**Computed band gap, electron affinity and surface energy for films with (010) faces**

This report covers 9 films with (010) faces. Their band gap, electron affinity and surface energy were obtained from PBEsol calculations carried out in Quantum ESPRESSO and are given in the following table.

| crystal | crystal structure | film | band gap (eV) | electron affinity (eV) | surface energy (J/m²) |
|---|---|---|---|---|---|
| Mg2Zn2Te3S(010) | Cm | 10.6 Å | 2.027 | 3.47 | 0.3 |
| Bi4PClO4(010) | C2/m | 7.7 Å | 1.003 | 3.54 | 0.6 |
| Ge2SnTe2Se(010) | Cm | 4.2 Å | 0.598 | 3.98 | 0.3 |
| ZnCd3Se3S(010) | Cm | 6.2 Å | 1.884 | 3.99 | 0.3 |
| Ga4Sb2AsP(010) | Cm | 10.3 Å | 0.607 | 4.19 | 0.6 |
| B4PN3(010) | Cm | 6.5 Å | 0.772 | 4.32 | 1.0 |
| MnCd2S3(010) | Imm2 | 18.1 Å | 0.605 | 4.45 | 0.4 |
| SnSiO4(010) | Pc | 10.7 Å | 2.745 | 5.22 | 0.7 |
| HfSnS4(010) | Pc | 6.3 Å | 0.809 | 5.37 | 0.5 |

The largest band gap in the table belongs to SnSiO4(010) (2.745 eV), the smallest to Ge2SnTe2Se(010) (0.598 eV). The data do not show any evident connection between the band gap and the surface energy.